### Change in volume per atom and distance to the site's neighbours of silicon-doped crystals

The data set covers 13 silicon-doped crystals. For each of them it gives the change in volume per atom and distance to the site's neighbours, calculated with PET-OMat-S using UPET 0.3.1.

```
crystal	crystal structure	defect	change in volume (%)	mean distance to neighbours (Å)
GaMo3	Pm-3n	Si-doped, cell of 32 atoms	-0.4	2.748
CdSnAs2	P-4m2	Si-doped, cell of 32 atoms	-0.4	2.602
HfNbC2	P-6m2	Si-doped, cell of 36 atoms	2.8	2.475
AlGa2As3	P3m1	Si-doped, cell of 36 atoms	-0.1	2.435
Fe3Ge	Fm-3m	Si-doped, cell of 32 atoms	-0.7	2.424
ScN	I4/mmm	Si-doped, −1% biaxial strain in the (001) plane, cell of 32 atoms	2.3	2.405
GaAl3N4	P-43m	Si-doped, cell of 32 atoms	5.5	2.265
TaNO	P2_1/c	Si-doped, cell of 24 atoms	2.4	1.951
B6P	R-3m	Si-doped, cell of 28 atoms	1.3	1.948
BN	Cmc2_1	Si-doped, +1.6% biaxial strain in the (11-20) plane, cell of 32 atoms	2.5	1.854
In2CS	R3m	Si-doped, cell of 52 atoms	-0.8	1.802
AlBN2	P3m1	Si-doped, cell of 36 atoms	-1.4	1.737
BPO4	I-4	Si-doped, cell of 48 atoms	2.9	1.625
```

Sorting the entries by distance to the site's neighbours does not put them in any recognisable order of change in volume per atom. With distance to the site's neighbours values of 2.475 Å and 2.435 Å, Si-doped HfNbC2 and Si-doped AlGa2As3 are almost alike in this respect. Their change in volume per atom, however, differs clearly, at 2.8 % and -0.1 %. The largest change in volume per atom in the table belongs to Si-doped GaAl3N4, at 5.5 %, and the smallest to Si-doped AlBN2, at -1.4 %.